We calculated the Poisson's ratio and volume per atom of 13 crystals of space group R3 with SevenNet-l3i5 as implemented in SevenNet, and the table that follows reports the values obtained. No calculation was needed for the mean atomic mass, which is obtained directly from the chemical formula.

```
crystal      mean atomic mass (u)  Poisson's ratio  volume per atom (Å³)
Sc2AlGaO6                   28.26           0.3028                10.661
Li2SbAsO6                   30.66           0.3197                10.887
CaSc2ZrO6                   31.72           0.3050                12.880
YTi3O6                      32.85           0.3766                11.550
CoNi3O6                     33.10           0.3748                 9.349
Co3NiO6                     33.15           0.3543                 9.127
TiMn2SnO6                   37.24           0.3590                11.892
ScGa2InO6                   39.52           0.3191                11.281
Y3TiO6                      41.06           0.3564                13.816
Zr3HfZn4O12                 45.28           0.3138                12.114
ScTiBi2O6                   60.68           0.2590                13.407
ScFeBi2O6                   61.48           0.3079                13.447
TiAl9Ni2Pt3                 66.22           0.3606                15.809
```

No evident connection between the volume per atom and the Poisson's ratio can be read from the table. For the 5 crystals that contain scandium, the mean Poisson's ratio is 0.2988, and for all other crystals in the table it is 0.3519.